## Mean nearest-neighbour distance and work function for a set of films with (11-20) faces

For 6 films with (11-20) faces, the table gives the mean nearest-neighbour distance and work function. The calculations used PBEsol as implemented in VASP 6.6.1.

```
crystal           crystal structure                    film  mean nearest-neighbour distance (Å)  work function (eV)
Y2Sc3B10(11-20)                   –   8 Å, Y at the surface                               1.9715               2.890
MoN(11-20)                  WC type                   7.1 Å                               2.1040               4.387
Al2Ni(11-20)                  P-3m1                   5.6 Å                               2.3607               4.397
AgAu(11-20)                       –  7 Å, Ag at the surface                               2.7685               4.803
Ag2Au5Pd3(11-20)                  –  7 Å, Ag at the surface                               2.7828               4.903
AlAs(11-20)               NiAs type                   3.7 Å                               2.5841               5.580
```

The mean nearest-neighbour distance tends to be larger in crystals whose work function is larger. Compare AlAs(11-20) and AgAu(11-20). The work function is 5.580 eV for AlAs(11-20) and 4.803 eV for AgAu(11-20). The mean nearest-neighbour distance of AlAs(11-20), 2.5841 Å, is nevertheless smaller than that of AgAu(11-20), 2.7685 Å.